Calculated bulk modulus, shear modulus and basal-plane product of resistivity and mean free path of crystals that contain carbon

Calculations with PBEsol in VASP give the bulk modulus, shear modulus and basal-plane product of resistivity and mean free path of the 16 crystals that contain carbon shown in the table.

| crystal | structure | bulk modulus (GPa) | shear modulus (GPa) | basal-plane product of resistivity and mean free path (×10⁻¹⁶ Ω m²) |
|---|---|---|---|---|
| WC | WC type | 409.8 | 295.33 | 23.5 |
| TaMo2CN2 | P-6m2 | 372.1 | 245.62 | 13.1 |
| VWCN | P3m1 | 368.6 | 269.33 | 30.9 |
| HfW2C3 | P-3m1 | 344.6 | 189.50 | 8.5 |
| TiTaNbC3 | I4mm | 311.4 | 219.71 | 8.9 |
| HfTaC2 | R-3m | 301.1 | 221.26 | 10.4 |
| Ti2NbC2N | I4mm | 294.2 | 208.68 | 8.7 |
| NbWC | P3m1 | 282.9 | 159.75 | 11.3 |
| Zr2NbCN2 | I4mm | 274.0 | 171.28 | 7.0 |
| ZrHf2C3 | I4/mmm | 248.6 | 184.20 | 33.3 |
| ZrHf2C3 | P-3m1 | 248.3 | 182.24 | 29.2 |
| Zr3C2N | I4/mmm | 248.1 | 182.73 | 13.8 |
| TaNbC2 | P-4m2 | 228.2 | 75.09 | 9.9 |
| ZrHfCO | P3m1 | 220.8 | 131.50 | 30.7 |
| TiMoC | I4_1md | 209.2 | 82.76 | 12.4 |
| Hf2GaC | R-3m | 149.4 | 97.84 | 12.7 |

Among these crystals the basal-plane product of resistivity and mean free path is largest for ZrHf2C3 (I4/mmm) (33.3 ×10⁻¹⁶ Ω m²) and smallest for Zr2NbCN2 (7.0 ×10⁻¹⁶ Ω m²). Across the table, basal-plane product of resistivity and mean free path does not follow shear modulus in any evident way. For the 5 crystals that contain niobium, the mean basal-plane product of resistivity and mean free path is 9.2 ×10⁻¹⁶ Ω m², against 19.9 ×10⁻¹⁶ Ω m² for the others. The shear modulus of ZrHf2C3 (P-3m1) (182.24 GPa) is close to that of Zr3C2N (182.73 GPa), while the basal-plane product of resistivity and mean free path is 29.2 ×10⁻¹⁶ Ω m² and 13.8 ×10⁻¹⁶ Ω m² respectively.

Some of these crystals exist only on paper, and calculations of this kind cannot show whether all of them can be made.